Results for films with (110) faces: mean nearest-neighbour distance and surface energy

Values of mean nearest-neighbour distance and surface energy were calculated for 13 films with (110) faces using PBE in SIESTA 5.4.2 and are tabulated here.

| crystal | crystal structure | film | mean nearest-neighbour distance (Å) | surface energy (J/m²) |
|---|---|---|---|---|
| In2Si2O7(110) | C2/m | 15.7 Å | 1.75 | 0.9 |
| TiN(110) | rock salt | 6.0 Å | 2.02 | 2.8 |
| InN(110) | zinc blende | 3.5 Å | 2.10 | 1.1 |
| ZrHfN2(110) | P4/mmm | 6.9 Å | 2.23 | 1.5 |
| AlCo(110) | CsCl type | 8.0 Å | 2.45 | 2.3 |
| CoTe2(110) | Pa-3 | 4.4 Å | 2.48 | 0.6 |
| Cu(110) | fcc | 7.6 Å | 2.50 | 1.9 |
| Ir(110) | fcc | 4.1 Å | 2.57 | 3.3 |
| InP(110) | zinc blende | 8.4 Å | 2.57 | 0.6 |
| InSb(110) | zinc blende | 18.8 Å | 2.88 | 0.4 |
| InBi(110) | zinc blende | 14.5 Å | 2.96 | 0.3 |
| SrCl2(110) | fluorite | 22.0 Å | 3.01 | 0.3 |
| In(110) | bcc | 10.8 Å | 3.25 | 0.3 |

- Crystals with a larger mean nearest-neighbour distance tend to have a lower surface energy, though not without exception.
- Compare Ir(110) and In2Si2O7(110): the mean nearest-neighbour distance is 2.57 Å for Ir(110) and 1.75 Å for In2Si2O7(110), so Ir(110) has the larger mean nearest-neighbour distance. Its surface energy is nevertheless higher, at 3.3 J/m² against 0.9 J/m².
- For CoTe2(110) and Cu(110), the mean nearest-neighbour distance hardly differs (2.48 Å against 2.50 Å), whereas the surface energy differs markedly (0.6 J/m² against 1.9 J/m²).
- Averaged over the 6 crystals that contain indium, the surface energy is 0.6 J/m². For the rest of the table the mean is 1.8 J/m².